Calculations with vdW-DF in SIESTA give the maximum atomic spin moment and maximum gap near the Fermi level of 15 point defects in crystals that contain oxygen, collected in the table below. The atoms sit where a prior relaxation with PBEsol placed them.

| crystal | crystal structure | defect | max. spin moment of an atom (μB) | max. gap near the Fermi level (eV) |
|---|---|---|---|---|
| ZrHf3O8 | Pmm2 | 3.12% N | 0.61 | 3.32 |
| MnO | R-3m | Mn vacancy, cell of 27 atoms | 4.39 | 0.80 |
| ZrHf2SnO8 | Pmmm | Hf vacancy (site 2 of 2), cell of 23 atoms | 0.72 | 1.84 |
| MgZnO2 | I-42d | 25% Li, +0.75% biaxial strain in the (001) plane | 0.15 | 2.86 |
| RbLaTiO4 | I4mm | P-doped, cell of 35 atoms | 0.72 | 0.73 |
| HfSi3O8 | C2/m | 12.5% N | 0.85 | 1.78 |
| Li4CrMoO8 | Amm2 | Zn-doped, cell of 28 atoms | 0.85 | 2.35 |
| Mg2CdO3 | C2/m | 5.56% P | 0.45 | 1.05 |
| HfTi3O8 | P2 | 12.5% F | 0.44 | 2.76 |
| HfTiO4 | Pmc2_1 | Sc-doped, cell of 24 atoms | 0.20 | 3.02 |
| Al2CoO4 | spinel | Mn-doped, cell of 28 atoms | 4.46 | 1.06 |
| ZrSO | P2_13 | 12.5% N | 0.41 | 2.29 |
| ZrO2 | I4_1/amd | N-doped, cell of 30 atoms | 0.79 | 2.33 |
| NiWO4 | P2/c | Fe-doped, cell of 24 atoms | 3.72 | 0.46 |
| Ba2LaNbO6 | C2/m | Sr-doped, cell of 40 atoms | 0.08 | 3.17 |

Looking at maximum gap near the Fermi level alone, ZrHf3O8 with 3.12% N leads with 3.32 eV, and Fe-doped NiWO4 trails with 0.46 eV. As a rule, the maximum atomic spin moment falls as the maximum gap near the Fermi level rises in this table. Not every pair fits. With a maximum gap near the Fermi level of 2.35 eV, Zn-doped Li4CrMoO8 is ahead of Mg2CdO3 with 5.56% P at 1.05 eV, but its maximum atomic spin moment of 0.85 μB is larger than the 0.45 μB of Mg2CdO3 with 5.56% P. Although Mg2CdO3 with 5.56% P and Mn-doped Al2CoO4 share nearly the same maximum gap near the Fermi level (1.05 eV and 1.06 eV), they differ clearly in maximum atomic spin moment, with 0.45 μB and 4.46 μB.